For 16 crystals of space group P2/m, density, mean nearest-neighbour distance and density of states near the Fermi level were calculated with LDA, using VASP. The table gives the results. The formula alone gives the mean atomic mass. It is not an output of the calculations.

```json
[
  {"crystal": "Al5Cu", "density (g/cm³)": 3.68, "mean atomic mass (u)": 33.1, "mean nearest-neighbour distance (Å)": 2.6757, "DOS within 0.2 eV of the Fermi level (states/eV per atom)": 0.39},
  {"crystal": "FeNiS4", "density (g/cm³)": 4.99, "mean atomic mass (u)": 40.5, "mean nearest-neighbour distance (Å)": 2.1842, "DOS within 0.2 eV of the Fermi level (states/eV per atom)": 0.56},
  {"crystal": "Al3Cu2Ag", "density (g/cm³)": 6.32, "mean atomic mass (u)": 52.7, "mean nearest-neighbour distance (Å)": 2.5820, "DOS within 0.2 eV of the Fermi level (states/eV per atom)": 0.31},
  {"crystal": "ReMoC2S2", "density (g/cm³)": 7.42, "mean atomic mass (u)": 61.7, "mean nearest-neighbour distance (Å)": 2.1303, "DOS within 0.2 eV of the Fermi level (states/eV per atom)": 0.38},
  {"crystal": "TaPtS4", "density (g/cm³)": 7.49, "mean atomic mass (u)": 84.0, "mean nearest-neighbour distance (Å)": 2.4057, "DOS within 0.2 eV of the Fermi level (states/eV per atom)": 0.54},
  {"crystal": "NbCrC", "density (g/cm³)": 7.61, "mean atomic mass (u)": 52.3, "mean nearest-neighbour distance (Å)": 2.0000, "DOS within 0.2 eV of the Fermi level (states/eV per atom)": 0.65},
  {"crystal": "FeCo2Ni3", "density (g/cm³)": 9.53, "mean atomic mass (u)": 58.3, "mean nearest-neighbour distance (Å)": 2.4008, "DOS within 0.2 eV of the Fermi level (states/eV per atom)": 1.10},
  {"crystal": "HfNb2VN4", "density (g/cm³)": 9.70, "mean atomic mass (u)": 58.9, "mean nearest-neighbour distance (Å)": 2.1346, "DOS within 0.2 eV of the Fermi level (states/eV per atom)": 0.55},
  {"crystal": "TaNb5", "density (g/cm³)": 10.42, "mean atomic mass (u)": 107.6, "mean nearest-neighbour distance (Å)": 2.7958, "DOS within 0.2 eV of the Fermi level (states/eV per atom)": 1.41},
  {"crystal": "WMo7", "density (g/cm³)": 11.69, "mean atomic mass (u)": 106.9, "mean nearest-neighbour distance (Å)": 2.6993, "DOS within 0.2 eV of the Fermi level (states/eV per atom)": 0.64},
  {"crystal": "HfTaNb2N4", "density (g/cm³)": 11.84, "mean atomic mass (u)": 75.2, "mean nearest-neighbour distance (Å)": 2.1795, "DOS within 0.2 eV of the Fermi level (states/eV per atom)": 0.38},
  {"crystal": "CoRhRu2", "density (g/cm³)": 12.16, "mean atomic mass (u)": 91.0, "mean nearest-neighbour distance (Å)": 2.5930, "DOS within 0.2 eV of the Fermi level (states/eV per atom)": 1.14},
  {"crystal": "FeCoNiPt", "density (g/cm³)": 13.14, "mean atomic mass (u)": 92.1, "mean nearest-neighbour distance (Å)": 2.5194, "DOS within 0.2 eV of the Fermi level (states/eV per atom)": 1.01},
  {"crystal": "Ni3CuPt2", "density (g/cm³)": 14.64, "mean atomic mass (u)": 105.0, "mean nearest-neighbour distance (Å)": 2.5119, "DOS within 0.2 eV of the Fermi level (states/eV per atom)": 1.56},
  {"crystal": "FeNiPtIr", "density (g/cm³)": 16.43, "mean atomic mass (u)": 125.5, "mean nearest-neighbour distance (Å)": 2.5797, "DOS within 0.2 eV of the Fermi level (states/eV per atom)": 1.23},
  {"crystal": "TaW5", "density (g/cm³)": 19.33, "mean atomic mass (u)": 183.4, "mean nearest-neighbour distance (Å)": 2.7094, "DOS within 0.2 eV of the Fermi level (states/eV per atom)": 0.38}
]
```

Crystals with a higher density mostly have a higher mean atomic mass as well. HfNb2VN4 and TaPtS4 go against this. HfNb2VN4 has the higher density (9.70 g/cm³ against 7.49 g/cm³), yet its mean atomic mass is lower: 58.9 u against 84.0 u. More room per atom explains why TaPtS4 falls below HfNb2VN4 in density. The volume per atom is 18.6 Å³ for TaPtS4 and 10.1 Å³ for HfNb2VN4. With density equal to mean atomic mass over volume per atom, this outweighs the heavier atoms of TaPtS4. Also against the tendency: CoRhRu2 has a higher density than TaNb5 (12.16 g/cm³ and 10.42 g/cm³), while its mean atomic mass is lower (91.0 u and 107.6 u). TaNb5 is less dense than CoRhRu2 even though its atoms are heavier. They take up more room: 17.1 Å³ per atom against 12.4 Å³. Density is mean atomic mass over volume per atom, so this accounts for the difference. Densities calculated with LDA are usually slightly too high, because the volumes are slightly too small.